Here are 11 films with (010) faces that contain chlorine with their ionisation energy and minimum direct gap. None of these numbers were measured. They come from HSE06@PBE calculations run in GPAW. Before these calculations, the structures had been relaxed with PBEsol.

| crystal | crystal structure | film | ionisation energy (eV) | minimum direct gap (eV) |
|---|---|---|---|---|
| ZnCl2(010) | Pna2_1 | 11.7 Å | 8.65 | 5.17 |
| Na2CdCl4(010) | Pbam | 5.9 Å | 7.96 | 5.50 |
| Li4BrCl3(010) | C2/m | 9.1 Å | 7.31 | 5.88 |
| K4NaCl5(010) | Immm | 9.2 Å | 7.26 | 6.19 |
| Li5BrCl4(010) | Immm | 7.7 Å | 6.94 | 5.89 |
| RbK5Cl6(010) | C2/m | 20.0 Å | 6.87 | 5.68 |
| Zr3Si3N6Cl2F4(010) | – | 7 Å, Cl at the surface | 6.74 | 4.26 |
| K3Se2Cl3O7(010) | – | 8 Å, Se at the surface | 6.48 | 3.54 |
| BaCSNCl(010) | P2_1/m | 6.9 Å | 6.09 | 5.10 |
| Si3GeCl(010) | – | 13 Å, H-capped, Cl at the surface | 6.04 | 1.20 |
| AgBi2S3Cl(010) | P2_1/m | 7.9 Å | 5.92 | 1.89 |

The ionisation energy and the minimum direct gap tend to rise together. Where the ionisation energy is higher, the minimum direct gap is usually larger too. ZnCl2(010) and Li5BrCl4(010) go against the trend. The ionisation energy is 8.65 eV for ZnCl2(010) and 6.94 eV for Li5BrCl4(010). But the minimum direct gap is 5.17 eV for ZnCl2(010) and 5.89 eV for Li5BrCl4(010), so it is smaller for ZnCl2(010). K4NaCl5(010) has the largest minimum direct gap in the table, at 6.19 eV. Si3GeCl(010) has the smallest, at 1.20 eV.